Phonon-limited electron mobility at 300 K and lattice parameter a of crystals of space group Imm2

What follows are the calculated phonon-limited electron mobility at 300 K and lattice parameter a of 10 crystals of space group Imm2. The method was r2SCAN, and the program was VASP. For the mobility, the bands were fitted to HSE06 in VASP, and the electron–phonon couplings come from a GGA in Quantum ESPRESSO. The mean atomic mass is not a computed result. It follows directly from each formula.

```
crystal   electron mobility at 300 K (cm²/(V s))  a (Å)  mean atomic mass (u)
B3P2N                                      504.0  3.009                 18.06
Al2GaP2N                                   620.5  3.611                 33.27
AlGa2N3                                   1229.3  3.154                 34.74
Al2SeS2                                    120.0  3.694                 39.41
B3SbAsP                                    555.4  3.427                 43.35
Ga2S3                                      225.8  3.674                 47.13
Ga2SeS2                                    301.2  3.701                 56.51
Ga3SbAsP                                  6692.8  4.070                 72.80
In2SeS2                                    209.9  3.980                 74.55
Ga2Se3                                     490.1  3.856                 75.27
```

For this set of crystals, the phonon-limited electron mobility at 300 K does not track the mean atomic mass. The series Al2SeS2 120.0 cm²/(V s), Ga2SeS2 301.2 cm²/(V s), In2SeS2 209.9 cm²/(V s) swaps one element for the next one down its group. The phonon-limited electron mobility at 300 K goes up at some steps and down at others.